Computed formation energy, density of states near the Fermi level and Fermi velocity of crystals that contain aluminium

For 15 crystals that contain aluminium, AM05 calculations in VASP yield the formation energy, density of states near the Fermi level and Fermi velocity shown in the table.

| crystal | formation energy (eV/atom) | DOS within 0.2 eV of the Fermi level (states/eV per atom) | mean Fermi velocity (×10⁵ m/s) |
|---|---|---|---|
| Al2CoNi (P4/mmm) | −0.64 | 0.57 | 3.82 |
| NbAlRu2 (P4/mmm) | −0.57 | 0.31 | 4.59 |
| V2AlC (R-3m) | −0.47 | 0.81 | 2.49 |
| NbAlCN (P3m1) | −0.40 | 0.63 | 2.33 |
| AlRe2 (I4/mmm) | −0.25 | 0.44 | 4.90 |
| AlCuIr (P3m1) | −0.20 | 0.44 | 5.53 |
| AlCu (R-3m) | −0.11 | 0.34 | 8.79 |
| ZrAlGa2 (Heusler) | −0.08 | 0.90 | 4.59 |
| AlCuAg2 (I-4m2) | −0.08 | 0.30 | 10.10 |
| AlCuRu2 (I-4m2) | −0.07 | 0.96 | 2.63 |
| AlAg (R-3m) | −0.07 | 0.34 | 9.07 |
| Al3Cu (I4/mmm) | −0.04 | 0.34 | 12.65 |
| AlCuAg (P3m1) | −0.03 | 0.30 | 9.25 |
| AlCuSn (I4mm) | 0.07 | 0.37 | 11.75 |
| ZrAlCd2 (Heusler) | 0.11 | 0.92 | 3.90 |

For the 3 crystals that contain silver, the density of states near the Fermi level averages 0.31 states/eV per atom. The rest average 0.59 states/eV per atom. A higher Fermi velocity usually goes with a lower density of states near the Fermi level in this set.

The trend fails for AlCuSn against NbAlRu2: AlCuSn leads in Fermi velocity (11.75 ×10⁵ m/s against 4.59 ×10⁵ m/s), but its density of states near the Fermi level is higher (0.37 states/eV per atom against 0.31 states/eV per atom). Another exception involves Al3Cu and AlCuAg. Al3Cu shows the higher Fermi velocity, 12.65 ×10⁵ m/s versus 9.25 ×10⁵ m/s, but its density of states near the Fermi level of 0.34 states/eV per atom is higher than the 0.30 states/eV per atom of AlCuAg.